The table lists band gaps for 9 crystals that contain sodium, calculated with PBE0@PBE in GPAW 26.7.0. The crystal structures were relaxed beforehand with PBEsol. The mean atomic mass follows from the chemical formula and is therefore not an output of the calculations.

| crystal | band gap (eV) | mean atomic mass (u) |
|---|---|---|
| NaHO (Pbcm) | 6.0 | 13.3 |
| NaLiO (P4/nmm) | 5.7 | 15.3 |
| NaC (I4_1/acd) | 5.4 | 17.5 |
| KNaF2 (R-3m) | 9.2 | 25.0 |
| NaAsCO (R3m) | 4.3 | 31.5 |
| NaNbO3 (P4/mbm) | 4.2 | 32.8 |
| NaNbO2 (P6_3/mmc) | 2.8 | 37.0 |
| NaZnAs (P4/nmm) | 1.8 | 54.4 |
| NaSbSe2 (R-3m) | 1.8 | 75.7 |

On the whole, mean atomic mass decreases as band gap increases. Entries with a larger band gap mostly show a lower mean atomic mass. The tendency does not hold for KNaF2 compared with NaLiO. Although the band gap of KNaF2 is larger (9.2 eV against 5.7 eV), its mean atomic mass, 25.0 u, is higher than the 15.3 u of NaLiO.